The following table contains the work function and density of states near the Fermi level of 11 films that contain gold. These values were obtained by calculation with PBEsol, run in CP2K 2026.2. Before these calculations, the structures had been relaxed using r2SCAN.

```
crystal          crystal structure    film  work function (eV)  DOS within 0.2 eV of the Fermi level (states/eV per atom)
Nb8Au(101)                  I4/mmm   9.5 Å                 3.7                                                      1.130
InAuO2(10-10)                 R-3m   3.8 Å                 5.7                                                      0.882
Zr4AgAu(101)                P4/mmm  12.5 Å                 3.4                                                      0.853
AuO(001)                      C2/c  10.2 Å                 5.9                                                      0.730
Y5AuTe4(001)                  I4/m   9.1 Å                 3.3                                                      0.669
CuAuSnBi(11-20)               P3m1   6.5 Å                 4.6                                                      0.511
SrAuSi3(100)                  I4mm   6.6 Å                 4.1                                                      0.481
Ga2Au(111)            antifluorite   7.0 Å                 4.3                                                      0.407
AuPd2Te6(11-20)              P-31m  14.2 Å                 4.5                                                      0.359
AgAu2(0001)              CdI2 type  21.1 Å                 5.3                                                      0.294
Au4IN(100)                   I-4m2  14.4 Å                 4.5                                                      0.183
```

Within this table, the density of states near the Fermi level showed no consistent dependence on the work function. The density of states near the Fermi level ranged from 0.183 states/eV per atom for Au4IN(100) to 1.130 states/eV per atom for Nb8Au(101).